Here we turn to 14 crystals of space group Cm that contain nitrogen. Their mean nearest-neighbour distances, as listed in the table, come from calculations with MACE-MPA-0 performed in MACE 0.3.16. Strictly speaking, the mean atomic mass is not an outcome of the calculations but a consequence of the composition given by the formula.

| crystal | mean nearest-neighbour distance (Å) | mean atomic mass (u) |
|---|---|---|
| AlGaIn3As3N2 | 2.21 | 69 |
| TaNbCN | 2.20 | 75 |
| YScIn2N4 | 2.31 | 52 |
| AlB3P2N2 | 1.74 | 19 |
| ZrHfTi4N6 | 2.12 | 45 |
| Al2Ga4SbPN4 | 2.00 | 45 |
| Ga6P5N | 2.13 | 49 |
| ScAlGa3InN6 | 1.97 | 40 |
| ScAl3Ga2B2N8 | 1.74 | 25 |
| Nb3VN5 | 2.07 | 44 |
| Al2Ga2As2PN | 2.16 | 49 |
| ZrNb2MoN4 | 2.22 | 54 |
| GaIn5As3N3 | 2.26 | 76 |
| Al2Ga2As3N | 2.17 | 54 |

Where the mean nearest-neighbour distance is larger, the mean atomic mass is usually higher too. A comparison of YScIn2N4 with TaNbCN runs the other way. With 2.31 Å against 2.20 Å, the mean nearest-neighbour distance of YScIn2N4 is larger, while its mean atomic mass, 52 u against 75 u, is lower.